Computed mean nearest-neighbour distance and formation energy of crystals that contain germanium

For 8 crystals that contain germanium, the table reports the mean nearest-neighbour distance and formation energy. These are calculated values: CP2K was used with rev-vdW-DF2 throughout. Unlike the other columns, the mean atomic mass was not calculated but taken from the formula of each crystal.

```
crystal     structure  mean nearest-neighbour distance (Å)  mean atomic mass (u)  formation energy (eV/atom)
LaRhGe3          I4mm                                 2.61                    92                     −0.7157
HfSiGe4N8        C2/m                                 1.94                    44                     −0.4551
Ge2SnSb2S6        R3m                                 2.66                    64                     −0.3647
Ge2Sb2S5           Cm                                 2.56                    61                     −0.3290
Ge4Se7S            Pm                                 2.58                    73                     −0.1488
Si7GeC6           R3m                                 1.93                    24                     −0.0792
HfSi4Ge2C3        R3m                                 2.11                    47                      0.0459
Ta3SiGe4        P-43m                                 2.48                   108                      0.9181
```

Ge2SnSb2S6 has the largest mean nearest-neighbour distance in this set, 2.66 Å, while Si7GeC6 has the smallest, 1.93 Å. Crystals with a larger mean nearest-neighbour distance mostly have a higher mean atomic mass as well, though not in every case. Not every pair follows the trend. Ge2SnSb2S6, whose mean nearest-neighbour distance is larger than that of Ta3SiGe4 (2.66 Å versus 2.48 Å), has a mean atomic mass of 64 u, which is lower than the 108 u found for Ta3SiGe4.